We report calculated layer spacing, mean nearest-neighbour distance and energy above the bulk for 7 sheets that contain nitrogen. Calculations used PET-MAD-S 1.6+D3(BJ) in UPET 0.3.1.

```
crystal        form  layer spacing (Å)  mean nearest-neighbour distance (Å)  energy above the bulk (J/m²)
TiBrN      2 layers              8.342                                2.197                         0.291
B4PN3      3 layers              3.956                                1.509                         0.282
TiIN       2 layers              8.890                                2.271                         0.362
HfNCl      2 layers              8.018                                2.278                         0.227
Sn2BrN     2 layers             10.844                                2.383                         0.344
ZrNCl      2 layers              9.258                                2.338                         0.269
Ti2BrN2Cl  3 layers              8.098                                2.172                         0.296
```

The mean nearest-neighbour distance ranges from 1.509 Å for B4PN3 to 2.383 Å for Sn2BrN. The data show a general trend of layer spacing rising with mean nearest-neighbour distance. For HfNCl and TiBrN the trend does not hold: HfNCl has the larger mean nearest-neighbour distance (2.278 Å, 2.197 Å for TiBrN), and its layer spacing of 8.018 Å is smaller than the 8.342 Å of TiBrN.